Crystals that contain palladium compared by maximum atomic spin moment, density of states near the Fermi level, Fermi velocity and degree of spin polarisation near the Fermi level

Below are 8 crystals that contain palladium with their maximum atomic spin moment, density of states near the Fermi level, Fermi velocity and degree of spin polarisation near the Fermi level, all computed with PBEsol using Quantum ESPRESSO 7.5. Structures were relaxed beforehand with PBE.

| crystal | structure | max. spin moment of an atom (μB) | DOS within 0.2 eV of the Fermi level (states/eV per atom) | mean Fermi velocity (×10⁵ m/s) | degree of spin polarisation (%) |
|---|---|---|---|---|---|
| Fe2PdPt | P4/mmm | 3.02 | 0.669 | 4.58 | 50.68 |
| FePd | R-3m | 2.98 | 0.928 | 3.68 | 68.73 |
| CoPd | R-3m | 2.02 | 1.171 | 3.38 | 75.23 |
| Co2PdPt | Cmmm | 2.00 | 1.227 | 3.06 | 71.21 |
| Co2NiPd | Pmm2 | 1.92 | 1.042 | 2.77 | 71.28 |
| MnPd2Ru | Pmmm | 3.67 | 1.117 | 2.61 | 4.21 |
| NiPd | P4/nmm | 0.84 | 1.476 | 2.53 | 68.34 |
| CoNi2Pd | Cmmm | 1.95 | 1.419 | 2.37 | 77.36 |

Crystals with a higher density of states near the Fermi level tend to have a lower Fermi velocity. The tendency fails for CoPd compared with Co2NiPd. Its density of states near the Fermi level is higher (1.171 states/eV per atom against 1.042 states/eV per atom), but its Fermi velocity is higher (3.38 ×10⁵ m/s against 2.77 ×10⁵ m/s). A further exception is Co2PdPt compared with MnPd2Ru. The density of states near the Fermi level of Co2PdPt (1.227 states/eV per atom) is higher than that of MnPd2Ru (1.117 states/eV per atom), but its Fermi velocity (3.06 ×10⁵ m/s) is higher than that of MnPd2Ru (2.61 ×10⁵ m/s). No crystal in the table exceeds Fe2PdPt in Fermi velocity (4.58 ×10⁵ m/s), and none falls below CoNi2Pd (2.37 ×10⁵ m/s). Mean Fermi velocity: 2.56 ×10⁵ m/s for the 3 crystals that contain nickel, 3.46 ×10⁵ m/s for the remaining ones.